For 6 crystals that contain lithium, the minimum direct gap, Young's modulus, electronic permittivity and static permittivity were calculated with PBE using the unnamed plane-wave code and are given below.

\begin{tabular}{lrrrrr}
\hline
crystal & structure & minimum direct gap (eV) & Young's modulus (GPa) & electronic relative permittivity & static relative permittivity \\
\hline
Li2CdSiTe4 & I-4 & 1.74 & 28.7 & 6.8 & 9.56 \\
Li2CdGeSe4 & I-42m & 1.32 & 38.0 & 6.3 & 9.53 \\
K2Li2GeSe4 & Fddd & 1.35 & 25.6 & 5.3 & 14.05 \\
Li3PSe2S2 & Fmm2 & 1.80 & 19.9 & 4.8 & 10.38 \\
LiAlO2 & R-3m & 6.29 & 240.7 & 3.1 & 12.74 \\
Li2SnF6 & P-31m & 5.11 & 82.4 & 2.2 & 7.93 \\
\hline
\end{tabular}

A larger minimum direct gap mostly goes with a lower electronic permittivity. The trend does not hold for Li2CdSiTe4 and Li2CdGeSe4. Although the minimum direct gap of Li2CdSiTe4 is larger (1.74 eV versus 1.32 eV), its electronic permittivity, 6.8, is higher than that of Li2CdGeSe4, 6.3.